Computed effective hole mass and band gap of crystals that contain calcium

We calculated effective hole mass and band gap for 10 crystals that contain calcium. The method was PBEsol+D3(BJ). The program was SIESTA. The results are listed below. The band gaps here come from PBEsol+D3(BJ). They are usually smaller than measured gaps.

```
crystal   structure  hole mass (mₑ)  band gap (eV)
CaMg2Bi2      P-3m1             0.1          0.619
CaMgS2       P4/mmm             0.4          2.159
Ca4Te3Se      Pm-3m             0.3          1.535
CaS       rock salt             0.4          2.078
BaCaC2O6       R-3m             2.1          4.298
Ca8Bi4SO       Cmmm             0.2          0.779
Ca4Bi2S      I4/mmm             0.2          0.618
CaMg2As2      P-3m1             0.2          1.134
Ca4Bi2O      I4/mmm             0.2          0.686
Ca2MgO3       P-3m1             0.9          3.925
```

The effective hole mass ranges from 0.1 mₑ for CaMg2Bi2 to 2.1 mₑ for BaCaC2O6. A larger effective hole mass tends to go with a larger band gap.

Ca4Bi2S and CaMg2Bi2 run against this tendency. The effective hole mass of Ca4Bi2S is larger, at 0.2 mₑ against 0.1 mₑ. Yet its band gap is smaller, at 0.618 eV against 0.619 eV. The 4 crystals that contain oxygen have a mean effective hole mass of 0.9 mₑ. The others have a mean of 0.3 mₑ.